Calculations with SevenNet-l3i5+D3(BJ) in SevenNet give the mean nearest-neighbour distance and density for each of the 16 crystals that contain oxygen in the table.

| crystal | mean nearest-neighbour distance (Å) | density (g/cm³) |
|---|---|---|
| Sr3MgO4 (Pm-3m) | 2.500 | 4.668 |
| LaCuSeO (P4/nmm) | 2.428 | 7.048 |
| LaYO3 (P3m1) | 2.336 | 6.125 |
| ZrHf2O6 (Immm) | 2.189 | 9.215 |
| SrHfO3 (I4/mcm) | 2.183 | 7.628 |
| Ba2HfTiO6 (Amm2) | 2.137 | 7.091 |
| Mg3ZnO4 (P4/mmm) | 2.108 | 4.427 |
| GaBiO3 (R3c) | 2.028 | 8.923 |
| Cr2CuAgO4 (C2/m) | 1.955 | 6.010 |
| AlAgO2 (Pna2_1) | 1.912 | 5.396 |
| Mg2Ga2O5 (P2_1/m) | 1.876 | 4.115 |
| ZrSiGe2O8 (Cmm2) | 1.862 | 5.413 |
| MgSiO3 (Ibam) | 1.690 | 2.362 |
| Si2N2O (Cmc2_1) | 1.672 | 2.795 |
| ZrSi3O8 (P3m1) | 1.645 | 2.084 |
| SiO2 (P3_121) | 1.623 | 2.636 |

The mean nearest-neighbour distance ranges from 1.623 Å for SiO2 to 2.500 Å for Sr3MgO4. The density mostly follows the mean nearest-neighbour distance: crystals with a larger mean nearest-neighbour distance generally show a higher density. Compare Sr3MgO4 with GaBiO3: the mean nearest-neighbour distance is larger for Sr3MgO4 (2.500 Å) than for GaBiO3 (2.028 Å), while the density of Sr3MgO4 (4.668 g/cm³) is lower than that of GaBiO3 (8.923 g/cm³). This is an exception to the tendency.